Computed elastic constant C11 and transverse speed of sound of crystals of space group Pm-3m

The table below lists 8 crystals of space group Pm-3m with their elastic constant C11 and transverse speed of sound. All of these values come from PBEsol calculations run in GPAW 26.7.0.

```
crystal   C11 (GPa)  transverse speed of sound (km/s)
Ca4Te3Se         98                             2.497
Hf3VC4          555                             4.066
GaFe3C          522                             3.643
Y3TlC           186                             3.132
Sb              159                             1.908
Mg3ZnO4         288                             5.011
Fe3SnC          518                             4.099
ZnSn3S4         145                             2.332
```

If you sort by elastic constant C11, the transverse speed of sound tends to climb along with it. It is a tendency, not a strict rule. Not every pair fits. For Hf3VC4 the elastic constant C11 is 555 GPa and for Mg3ZnO4 it is 288 GPa, so Hf3VC4 is ahead there. Its transverse speed of sound, however, is lower: 4.066 km/s for Hf3VC4, 5.011 km/s for Mg3ZnO4. The 4 crystals that contain carbon have a mean elastic constant C11 of 445 GPa. For the rest, the mean is 172 GPa. Of all the crystals here, Hf3VC4 has the highest elastic constant C11, at 555 GPa, and Ca4Te3Se has the lowest, at 98 GPa.